**Germanium vacancies: maximum shift of a host atom and outward shift of the neighbours**

The maximum shift of a host atom and outward shift of the neighbours below were calculated for 8 germanium vacancies with PBEsol, using the unnamed plane-wave code.

| crystal | crystal structure | defect | max. shift of a host atom (Å) | mean outward shift of neighbours (Å) |
|---|---|---|---|---|
| GePbC2 | P3m1 | Ge vacancy (site 2 of 2), cell of 31 atoms | 0.41 | 0.254 |
| NiRuSiGe | P2_1 | Ge vacancy, cell of 31 atoms | 0.20 | -0.055 |
| Si2Ge3Sn | I-4m2 | Ge vacancy (next to 4 Si), cell of 53 atoms | 0.27 | -0.243 |
| Si4GeSn | P-1 | Ge vacancy, cell of 35 atoms | 0.56 | -0.310 |
| SiGe7 | Pmn2_1 | Ge vacancy (site 6 of 7), cell of 31 atoms | 0.41 | -0.317 |
| Ge | P6_3/mmc | Ge vacancy (site 2 of 2), cell of 71 atoms | 0.49 | -0.429 |
| SiGe4 | I-4m2 | Ge vacancy (site 1 of 5), cell of 49 atoms | 0.48 | -0.461 |
| Ge7Sn | Pmn2_1 | Ge vacancy (site 1 of 7), cell of 31 atoms | 1.72 | -0.471 |

In most cases, a crystal with a larger maximum shift of a host atom has a smaller outward shift of the neighbours. The Ge vacancy in Si4GeSn and the Ge vacancy in SiGe4 are an exception. With 0.56 Å against 0.48 Å, the Ge vacancy in Si4GeSn has the larger maximum shift of a host atom, yet its outward shift of the neighbours of -0.310 Å is larger than the -0.461 Å of the Ge vacancy in SiGe4. Of the crystals, 5 contain silicon. Their mean maximum shift of a host atom is 0.38 Å, against 0.87 Å for the others.